Crystals that contain tin: formation energy, density of states near the Fermi level and volume per atom

Below you'll find formation energy, density of states near the Fermi level and volume per atom for 10 crystals that contain tin. These are calculated values. I used VASP with TPSS. The mean atomic mass isn't a calculated result. It follows from the formula.

| crystal | structure | formation energy (eV/atom) | DOS within 0.2 eV of the Fermi level (states/eV per atom) | mean atomic mass (u) | volume per atom (Å³) |
|---|---|---|---|---|---|
| Si4GeSn3 | P2 | 0.1507 | 0.0 | 68 | 25.95 |
| SiGe3Sn2 | P3m1 | 0.0883 | 0.1 | 81 | 26.97 |
| SiSn3 | R3m | 0.1242 | 0.1 | 96 | 31.83 |
| SiSnAs2 | I-42d | 0.0628 | 0.1 | 74 | 23.84 |
| MgZnSn | half-Heusler | -0.0852 | 0.2 | 69 | 21.77 |
| MnAg2Sn | Heusler | 0.1137 | 0.3 | 97 | 18.06 |
| AgSn | CsCl type | 0.0429 | 0.4 | 113 | 21.79 |
| GeSn | P2/c | 0.0814 | 0.4 | 96 | 23.37 |
| In2AgSn2 | Fmm2 | 0.0292 | 0.5 | 115 | 24.52 |
| Ni4CuSn5 | P4/m | 0.0005 | 0.6 | 89 | 16.48 |

Density of states near the Fermi level and formation energy tend to go opposite ways. Where the density of states near the Fermi level is higher, the formation energy is usually lower. The trend breaks for MnAg2Sn and SiSnAs2. Their densities of states near the Fermi level are 0.3 states/eV per atom and 0.1 states/eV per atom, their formation energies 0.1137 eV/atom and 0.0628 eV/atom. So MnAg2Sn has the higher density of states near the Fermi level but a higher formation energy. The 4 crystals that contain silicon have a mean formation energy of 0.1065 eV/atom. The others average 0.0304 eV/atom.